# Calculated formation energies for crystals of three elements

This table collects calculated formation energies for 7 crystals of three elements. The calculations used PBEsol and were carried out in GPAW. No calculation is needed for the mean atomic mass, which is fixed by the formula.

```
crystal           formation energy (eV/atom)  mean atomic mass (u)
Al5In3O12 (P1)                       -2.4518                  33.6
Ti3AlN4 (P-43m)                      -1.3658                  28.3
CoBiO3 (P4mm)                        -1.0457                  63.2
TaNbC2 (P3m1)                        -0.6658                  74.5
Al2CoRu (P4/mmm)                     -0.6043                  53.5
LiMgPt4 (P-6)                        -0.4929                 135.3
In4SbAs3 (P3m1)                      -0.1485                 100.7
```

In4SbAs3 shows the highest formation energy in the table (-0.1485 eV/atom). The lowest formation energy belongs to Al5In3O12 (-2.4518 eV/atom). Ranked by mean atomic mass, the crystals largely follow the same ranking in formation energy, but the match is not exact. The tendency does not hold for Al5In3O12 and Ti3AlN4. Although Al5In3O12 has a higher mean atomic mass (33.6 u against 28.3 u), its formation energy is lower (-2.4518 eV/atom against -1.3658 eV/atom). The 3 crystals that contain aluminium have a mean formation energy of -1.4740 eV/atom, against -0.5882 eV/atom for the others.